Crystals of space group P-62m: calculated density and volume per atom

For 8 crystals of space group P-62m, the density and volume per atom were calculated with MACE-MPA-0. The program used was MACE. The table below shows the results. Only the mean atomic mass does not come from the calculations. It is computed from the formula.

```
crystal      density (g/cm³)  mean atomic mass (u)  volume per atom (Å³)
Li4Te6CO                4.82                  68.4                  23.6
Zr6NiTe2                7.56                  95.7                  21.0
YAlNi                   5.27                  58.2                  18.4
Pt2Ge                  16.29                 154.3                  15.7
Pd2Ge                  10.21                  95.2                  15.5
NbMnSi                  6.91                  58.6                  14.1
Ti3Co3SiGe2             6.75                  54.9                  13.5
HfMnB                  11.24                  81.4                  12.0
```

The highest density in the table belongs to Pt2Ge (16.29 g/cm³), and the lowest to Li4Te6CO (4.82 g/cm³). Crystals with a higher mean atomic mass mostly have a higher density as well. This is a tendency, not a strict rule. The tendency does not hold for Li4Te6CO and Ti3Co3SiGe2. For Li4Te6CO, the mean atomic mass is 68.4 u and the density is 4.82 g/cm³. For Ti3Co3SiGe2, they are 54.9 u and 6.75 g/cm³. So Li4Te6CO has the higher mean atomic mass but the lower density. Compare the two quantities that make up density. The mean atomic mass is larger for Li4Te6CO, which on its own would raise its density. The volume per atom, 23.6 Å³ for Li4Te6CO against 13.5 Å³ for Ti3Co3SiGe2, is also larger, and this effect is stronger. That is why Li4Te6CO is the less dense of the two. A further exception is Zr6NiTe2 compared with HfMnB. The mean atomic mass of Zr6NiTe2 is higher (95.7 u versus 81.4 u), while its density is lower (7.56 g/cm³ versus 11.24 g/cm³). At first it may seem odd that Zr6NiTe2 has the heavier atoms but the lower density. Density, however, is the mean atomic mass divided by the volume per atom. The volume per atom of Zr6NiTe2 is 21.0 Å³, against 12.0 Å³ for HfMnB, and this difference in volume is large enough to decide the comparison. Split the table in two groups. The 3 crystals that contain germanium have a mean density of 11.08 g/cm³, and all others have a mean of 7.16 g/cm³.